Below are 13 crystals that contain lead with their maximum zone-centre phonon frequency without LO shift and mean nearest-neighbour distance. The values come from MACE-MPA-0 calculations run in MACE 0.3.16.

```
crystal	structure	max. phonon at Γ, no LO shift (cm⁻¹)	mean nearest-neighbour distance (Å)
CdPbSe2	R-3m	139.8	2.9439
Si3Sn2Pb2C3	R3m	671.1	2.1871
Zn5PbSe3S3	P3m1	311.5	2.4471
SrCuPbO3	Imm2	469.7	2.1720
TiRuPb4O8	Cmmm	709.4	2.1356
BePbN2	I-42d	595.5	1.8985
HfTi2Pb3O9	Cmmm	796.6	2.1132
CaTa3Pb2O9	P4/mmm	638.9	2.1733
InPb2SbO6	P4/mmm	681.6	2.1835
MgCuPb2O4	P4/mmm	758.0	2.0715
SiSn2Pb7	R3m	246.4	2.8679
Ca2ZrPbO6	P4/mmm	748.2	2.2568
Zn2Pb2SeS3	P3m1	295.3	2.5572
```

The maximum zone-centre phonon frequency without LO shift is highest for HfTi2Pb3O9, at 796.6 cm⁻¹, and lowest for CdPbSe2, at 139.8 cm⁻¹. There is a broad trend in the table. A higher maximum zone-centre phonon frequency without LO shift tends to go with a smaller mean nearest-neighbour distance, though not in every case.

Not every crystal fits. Ca2ZrPbO6 has the higher maximum zone-centre phonon frequency without LO shift (748.2 cm⁻¹, against 595.5 cm⁻¹ for BePbN2) but the larger mean nearest-neighbour distance (2.2568 Å, against 1.8985 Å). Crystals that contain selenium, 3 in all, average 248.9 cm⁻¹ in maximum zone-centre phonon frequency without LO shift, against 631.5 cm⁻¹ for the rest.